Calculated Debye temperature and maximum zone-centre phonon frequency without LO shift of crystals of two elements

This table gives calculated values of the Debye temperature and maximum zone-centre phonon frequency without LO shift for 11 crystals of two elements. The calculations were carried out with PET-OMAD-S in UPET 0.3.1.

| crystal | structure | elastic Debye temperature (K) | max. phonon at Γ, no LO shift (cm⁻¹) |
|---|---|---|---|
| In6Se7 | P2_1/m | 185.83 | 212.63 |
| ZrPt | Cmcm | 254.61 | 188.87 |
| ZnAg3 | Cu3Au type | 254.92 | 181.30 |
| Ga4C3 | R-3m | 549.05 | 662.51 |
| SrCl2 | Pnnm | 196.20 | 230.42 |
| AlMo | Cmmm | 458.61 | 363.15 |
| OsO3 | ReO3 type | 583.38 | 722.81 |
| Zr2Fe | I4/mcm | 237.34 | 203.04 |
| BaHg | CsCl type | 133.83 | 72.65 |
| Cu4Au3 | Imm2 | 221.21 | 216.18 |
| LuRh2 | cubic Laves | 298.40 | 286.03 |

The maximum zone-centre phonon frequency without LO shift and the Debye temperature tend to rise together: most crystals with a higher maximum zone-centre phonon frequency without LO shift also have a higher Debye temperature. The comparison of SrCl2 with ZnAg3 runs against this pattern. Although SrCl2 has a higher maximum zone-centre phonon frequency without LO shift (230.42 cm⁻¹ versus 181.30 cm⁻¹), its Debye temperature of 196.20 K is lower than that of ZnAg3 (254.92 K). The maximum zone-centre phonon frequency without LO shift ranges from 72.65 cm⁻¹ for BaHg to 722.81 cm⁻¹ for OsO3.